# Point defects in crystals that contain germanium: distance to the site's neighbours, change in volume per atom and density of states near the Fermi level

The table below lists 12 point defects in crystals that contain germanium with their distance to the site's neighbours, change in volume per atom and density of states near the Fermi level. All values were calculated with LDA in CP2K 2026.2.

```json
[
  {"crystal": "TiVSiGe", "crystal structure": "Pmm2", "defect": "25% In", "mean distance to neighbours (Å)": 2.7880, "change in volume (%)": 4.0, "DOS within 0.4 eV of the Fermi level (states/eV per atom)": 0.751},
  {"crystal": "Si2Ge3Sn", "crystal structure": "P3m1", "defect": "In-doped, cell of 24 atoms", "mean distance to neighbours (Å)": 2.5476, "change in volume (%)": 2.2, "DOS within 0.4 eV of the Fermi level (states/eV per atom)": 0.131},
  {"crystal": "SiGePbC", "crystal structure": "P3m1", "defect": "11.1% Sb", "mean distance to neighbours (Å)": 2.5083, "change in volume (%)": 2.0, "DOS within 0.4 eV of the Fermi level (states/eV per atom)": 0.148},
  {"crystal": "Ti2Si3Ge", "crystal structure": "C222", "defect": "16.7% Ga", "mean distance to neighbours (Å)": 2.6783, "change in volume (%)": 1.8, "DOS within 0.4 eV of the Fermi level (states/eV per atom)": 0.435},
  {"crystal": "Ti3VSi2Ge2", "crystal structure": "Pmmm", "defect": "25% Al, −1.6% biaxial strain in the (001) plane", "mean distance to neighbours (Å)": 2.7557, "change in volume (%)": 0.9, "DOS within 0.4 eV of the Fermi level (states/eV per atom)": 0.680},
  {"crystal": "Si4Ge3Sn", "crystal structure": "P3m1", "defect": "6.25% Al", "mean distance to neighbours (Å)": 2.4088, "change in volume (%)": 0.7, "DOS within 0.4 eV of the Fermi level (states/eV per atom)": 0.093},
  {"crystal": "Ge", "crystal structure": "diamond", "defect": "P-doped, cell of 32 atoms", "mean distance to neighbours (Å)": 2.3959, "change in volume (%)": -0.1, "DOS within 0.4 eV of the Fermi level (states/eV per atom)": 0.197},
  {"crystal": "Si2GeC", "crystal structure": "Cmm2", "defect": "12.5% As", "mean distance to neighbours (Å)": 2.3388, "change in volume (%)": -0.2, "DOS within 0.4 eV of the Fermi level (states/eV per atom)": 0.085},
  {"crystal": "GeSn", "crystal structure": "Pmma", "defect": "25% In", "mean distance to neighbours (Å)": 2.6872, "change in volume (%)": -0.7, "DOS within 0.4 eV of the Fermi level (states/eV per atom)": 0.161},
  {"crystal": "ZrGeSeS3", "crystal structure": "P3m1", "defect": "16.7% P", "mean distance to neighbours (Å)": 2.6019, "change in volume (%)": -2.1, "DOS within 0.4 eV of the Fermi level (states/eV per atom)": 0.281},
  {"crystal": "SiGeSn", "crystal structure": "P3m1", "defect": "25% Ga", "mean distance to neighbours (Å)": 2.4492, "change in volume (%)": -3.4, "DOS within 0.4 eV of the Fermi level (states/eV per atom)": 0.176},
  {"crystal": "Ge3Sn", "crystal structure": "Pmn2_1", "defect": "8.33% B", "mean distance to neighbours (Å)": 2.1166, "change in volume (%)": -6.2, "DOS within 0.4 eV of the Fermi level (states/eV per atom)": 0.161}
]
```

If you compare pairs of crystals, the one with the larger distance to the site's neighbours mostly also has the higher density of states near the Fermi level. Not every pair follows this. For In-doped Si2Ge3Sn the distance to the site's neighbours is 2.5476 Å and the density of states near the Fermi level is 0.131 states/eV per atom. For P-doped Ge they are 2.3959 Å and 0.197 states/eV per atom. So the larger distance to the site's neighbours here comes with the lower density of states near the Fermi level. We see the same kind of exception with Si4Ge3Sn with 6.25% Al and Ge3Sn with 8.33% B. With 2.4088 Å, Si4Ge3Sn with 6.25% Al has a larger distance to the site's neighbours than Ge3Sn with 8.33% B at 2.1166 Å, but Si4Ge3Sn with 6.25% Al has a density of states near the Fermi level of 0.093 states/eV per atom, which is lower than the 0.161 states/eV per atom found for Ge3Sn with 8.33% B. The distance to the site's neighbours of Ti2Si3Ge with 16.7% Ga (2.6783 Å) is very close to that of GeSn with 25% In (2.6872 Å). Their density of states near the Fermi level, 0.435 states/eV per atom and 0.161 states/eV per atom, is clearly different.